Calculated formation energy and mean nearest-neighbour distance of crystals of space group Imm2

For 9 crystals of space group Imm2, the table shows formation energy and mean nearest-neighbour distance. These are results of MACE-MPA-0 calculations run in MACE 0.3.16.

| crystal | formation energy (eV/atom) | mean nearest-neighbour distance (Å) |
|---|---|---|
| ZrHfTi2O8 | −3.3609 | 1.9841 |
| CaZn2TeS2 | −0.9425 | 2.5038 |
| BaSrSb | −0.8357 | 3.4796 |
| Al3In2P5 | −0.4531 | 2.4140 |
| Al2GaAs3 | −0.4418 | 2.4773 |
| TiSnAs2Te2 | −0.3131 | 2.7637 |
| AlIn2Sb2As | −0.1722 | 2.6407 |
| In2BAs3 | 0.0331 | 2.3170 |
| CoCu3Ag | 0.2048 | 2.5438 |

The mean nearest-neighbour distance ranges from 1.9841 Å for ZrHfTi2O8 to 3.4796 Å for BaSrSb. The mean nearest-neighbour distance and the formation energy appear unrelated across this table.